Minimum direct gap, volume per atom and effective electron mass of crystals of space group I4mm

For 10 crystals of space group I4mm, the table gives minimum direct gap, volume per atom and effective electron mass. The values come from r2SCAN calculations that I run in VASP. The mean atomic mass is taken from the formula, not from the calculations.

```
crystal      minimum direct gap (eV)  volume per atom (Å³)  mean atomic mass (u)  electron mass (mₑ)
Pb5Te2SeS2                       0.8                31.223                 143.4                 1.0
Ba2Ca2BiAsS                      0.8                34.456                  95.8                 0.3
Ba2Ca2BiPS                       0.7                33.843                  89.5                 0.3
BaHf2PbO6                        4.2                14.307                  79.8                 0.4
LaLuMgO4                         3.5                12.550                  57.5                 0.6
Mg4PbSe2S3                       1.4                21.766                  55.9                 0.4
LaYMgO4                          3.3                12.742                  45.2                 0.5
SrCaTi2O6                        2.4                11.832                  31.9                 0.6
Sc3AlGaN5                        0.7                10.566                  30.2                 0.3
KNa2CuO2                         2.4                16.722                  30.1                 0.8
```

The volume per atom is largest for Ba2Ca2BiAsS, at 34.456 Å³, and smallest for Sc3AlGaN5, at 10.566 Å³. I see a tendency for the mean atomic mass to be higher in crystals whose volume per atom is larger.

Against this tendency, KNa2CuO2 has a larger volume per atom than LaLuMgO4 (16.722 Å³ against 12.550 Å³) and yet a lower mean atomic mass (30.1 u against 57.5 u). Of the crystals in the table, 4 contain sulfur. Their mean volume per atom is 30.322 Å³, against 13.120 Å³ for the others.